Crystals of three elements: formation energy and mean nearest-neighbour distance

Listed below are 8 crystals of three elements together with their formation energy and mean nearest-neighbour distance, as calculated in UPET at the PET-MAD-S 1.6 level. Unlike the other columns, the mean atomic mass is fixed by the formula and was not computed.

| crystal | structure | mean atomic mass (u) | formation energy (eV/atom) | mean nearest-neighbour distance (Å) |
|---|---|---|---|---|
| K6CdTe4 | P6_3mc | 78 | −1.199 | 3.2130 |
| Cs2NaF3 | P-3m1 | 58 | −2.805 | 2.7298 |
| Cs2TiCl6 | Fm-3m | 58 | −2.169 | 2.6419 |
| Cu3I2Br | Cm | 87 | −0.341 | 2.5153 |
| Al3InAs4 | Amm2 | 62 | −0.541 | 2.4766 |
| Hf4Ta3C7 | C2/m | 96 | −0.985 | 2.2565 |
| Ga2Au2C3 | R3m | 81 | 1.069 | 2.0152 |
| CuAsN2 | P1 | 42 | 0.561 | 1.8281 |

The formation energy and the mean nearest-neighbour distance tend to move in opposite directions: a higher formation energy mostly goes with a smaller mean nearest-neighbour distance. Compare Cu3I2Br with Hf4Ta3C7. The formation energy is −0.341 eV/atom for Cu3I2Br and −0.985 eV/atom for Hf4Ta3C7, so Cu3I2Br has the higher formation energy, but its mean nearest-neighbour distance is larger: 2.5153 Å against 2.2565 Å.